The table below lists energy above the bulk and ionisation energy for 7 sheets that contain tin. All values are calculated, using PBE+D3 in CP2K.

```json
[
  {"crystal": "ZnSn2O3", "form": "2 layers", "energy above the bulk (J/m²)": 0.172, "ionisation energy (eV)": 4.2},
  {"crystal": "BaSnF4", "form": "single layer", "energy above the bulk (J/m²)": 0.206, "ionisation energy (eV)": 5.6},
  {"crystal": "ZnSnBr6", "form": "2 layers", "energy above the bulk (J/m²)": 0.213, "ionisation energy (eV)": 7.2},
  {"crystal": "SnSeS", "form": "single layer", "energy above the bulk (J/m²)": 0.315, "ionisation energy (eV)": 6.4},
  {"crystal": "SnS2", "form": "2 layers", "energy above the bulk (J/m²)": 0.335, "ionisation energy (eV)": 7.0},
  {"crystal": "SnSe2", "form": "4 layers", "energy above the bulk (J/m²)": 0.353, "ionisation energy (eV)": 6.1},
  {"crystal": "SnO", "form": "single layer", "energy above the bulk (J/m²)": 0.418, "ionisation energy (eV)": 5.3}
]
```

Sorting by energy above the bulk doesn't put the ionisation energies in any clear order.